### Films with (100) faces: ionisation energy, band gap and electron affinity

The table lists the ionisation energy, band gap and electron affinity of 11 films with (100) faces, calculated with WC in SIESTA. The structures were relaxed beforehand with PBEsol.

```
crystal        crystal structure    film  ionisation energy (eV)  band gap (eV)  electron affinity (eV)
BaCa2As2(100)             Cmc2_1   4.6 Å                     2.6            1.2                     1.5
Ca4As2O(100)              I4/mmm   4.5 Å                     2.8            1.7                     1.1
BaCdAsF(100)              P4/nmm   6.6 Å                     3.4            0.7                     2.7
GaIn4Sb5(100)               Imm2   4.6 Å                     4.7            1.1                     3.6
TaCrO4(100)               Pmn2_1   9.1 Å                     4.9            0.3                     4.6
Al5As3P2(100)              I-4m2   4.0 Å                     5.6            2.0                     3.6
HfTiO4(100)                 C2/m  15.0 Å                     5.8            1.9                     3.9
MgSiO3(100)                 C2/m  10.3 Å                     6.5            3.1                     3.4
Mg3Br4F2(100)             I4/mmm   3.9 Å                     6.6            2.8                     3.9
Al2O3(100)                  C2/m  11.5 Å                     7.1            4.3                     2.8
MgTaNbO6(100)            P-42_1m   9.5 Å                     7.8            2.7                     5.0
```

Crystals with a larger band gap mostly have a higher ionisation energy as well. Against this tendency, BaCa2As2(100) has a larger band gap than TaCrO4(100) (1.2 eV against 0.3 eV) and yet a lower ionisation energy (2.6 eV against 4.9 eV). Of all entries, MgTaNbO6(100) has the highest ionisation energy (7.8 eV) and BaCa2As2(100) the lowest (2.6 eV).